**Calculated densities of states near the Fermi level for crystals of three elements**

Table of densities of states near the Fermi level, calculated with PBEsol in CP2K 2026.2, covering 17 crystals of three elements. The mean atomic mass is not a calculated result but follows from the formula.

| crystal | structure | DOS within 0.2 eV of the Fermi level (states/eV per atom) | mean atomic mass (u) |
|---|---|---|---|
| InAu4Bi | P-6m2 | 0.37 | 185.28 |
| GeSnPb6 | P-42m | 0.25 | 179.32 |
| Zr2Hf2O | P4/mmm | 0.69 | 111.09 |
| Pd5PtGe3 | Amm2 | 0.24 | 105.01 |
| TaAlRu2 | Heusler | 0.04 | 102.52 |
| SrRu2As2 | I4/mmm | 0.36 | 87.92 |
| W2Si3Ge | Amm2 | 0.12 | 87.43 |
| Ga2CoRu | P4/mmm | 0.59 | 74.86 |
| SrPd2Si2 | I4/mmm | 0.56 | 71.33 |
| HfNi2Si2 | I4/mmm | 0.53 | 70.41 |
| AlCuRu | Fmmm | 0.59 | 63.87 |
| VSiGe | Fdd2 | 0.63 | 50.55 |
| Al2CoCu | Pmn2_1 | 0.46 | 44.11 |
| TiMoN2 | P-6m2 | 0.57 | 42.96 |
| CrWO6 | Pmm2 | 0.17 | 41.48 |
| Mn2AlB2 | Cmmm | 0.48 | 31.70 |
| Ti2CN | P4/mmm | 0.30 | 30.44 |

No clear trend links the density of states near the Fermi level to the mean atomic mass here. Zr2Hf2O has the highest density of states near the Fermi level, at 0.69 states/eV per atom. TaAlRu2 has the lowest, at 0.04 states/eV per atom.